Effective hole mass and formation energy of crystals that contain tin

This table holds the calculated effective hole mass and formation energy of 10 crystals that contain tin. The calculations were done in the unnamed plane-wave code at the r2SCAN+D3(BJ) level.

```
crystal,structure,hole mass (mₑ),formation energy (eV/atom)
TiSnSe2S2,P3m1,0.202,-0.9474
BeCdSn2P4,I-4,0.214,-0.2064
ZrSnSe2S2,P3m1,0.353,-1.1191
PtSn2Se2S4,C2/m,0.488,-0.5550
TiSn2SeS5,P3m1,0.565,-0.8639
MgSn3O4,Pmm2,0.588,-1.6627
ZnCdSn2O4,P4/nmm,0.601,-1.2216
MgZnSn2O4,P4/nmm,0.677,-1.6419
Si3SnO8,Immm,1.340,-2.5580
Mg2TiSnO6,R3,1.687,-2.7950
```

Crystals with a larger effective hole mass mostly have a lower formation energy. An exception: PtSn2Se2S4 has an effective hole mass of 0.488 mₑ and TiSnSe2S2 one of 0.202 mₑ, so the effective hole mass of PtSn2Se2S4 is larger. Even so, the formation energy of PtSn2Se2S4 (-0.5550 eV/atom) is higher than that of TiSnSe2S2 (-0.9474 eV/atom). Of all crystals here, Mg2TiSnO6 comes out with the lowest formation energy, -2.7950 eV/atom. At the other end is BeCdSn2P4, with -0.2064 eV/atom.